Values of formation energy and volume per atom for crystals that contain arsenic

Below are 11 crystals that contain arsenic with their formation energy and volume per atom. The values come from calculations with WC, run in SIESTA 5.4.2. The mean atomic mass needs no calculation. The formula alone fixes it.

| crystal | mean atomic mass (u) | formation energy (eV/atom) | volume per atom (Å³) |
|---|---|---|---|
| Al5Sb3AsP (Cm) | 60.61 | −0.2771 | 26.2 |
| TaNb3Ge4Sb2As2 (I4mm) | 95.30 | −0.3648 | 18.1 |
| AlGa6As3P4 (R3m) | 56.71 | −0.3886 | 21.6 |
| Zn2SiSnAs4 (I-4) | 72.16 | −0.1139 | 23.6 |
| Mg2In4SbAs (Cc) | 88.07 | −0.1105 | 25.0 |
| GaIn5As5P (Cm) | 87.45 | −0.2132 | 27.2 |
| Al2Ga3InAs2N4 (Cm) | 48.65 | −0.5031 | 15.1 |
| Al2Ga3InAs4N2 (Cm) | 58.80 | −0.3679 | 19.1 |
| NaFeAs (P4/nmm) | 51.25 | −0.2412 | 17.2 |
| AlGa2InAs2N2 (P3m1) | 57.39 | −0.1379 | 17.9 |
| GaIn3As4 (R3m) | 89.23 | −0.2240 | 27.4 |

- Of these crystals, GaIn3As4 has the largest volume per atom, at 27.4 Å³. Al2Ga3InAs2N4 has the smallest volume per atom, at 15.1 Å³.
- Most pairs of crystals follow one pattern. The one with the larger volume per atom also has the higher mean atomic mass.
- One exception is Al5Sb3AsP against TaNb3Ge4Sb2As2. Al5Sb3AsP has the larger volume per atom (26.2 Å³ against 18.1 Å³), but its mean atomic mass is lower: 60.61 u against 95.30 u.
- TaNb3Ge4Sb2As2 and AlGa2InAs2N2 have nearly the same volume per atom, 18.1 Å³ and 17.9 Å³. Their mean atomic mass differs clearly, 95.30 u against 57.39 u.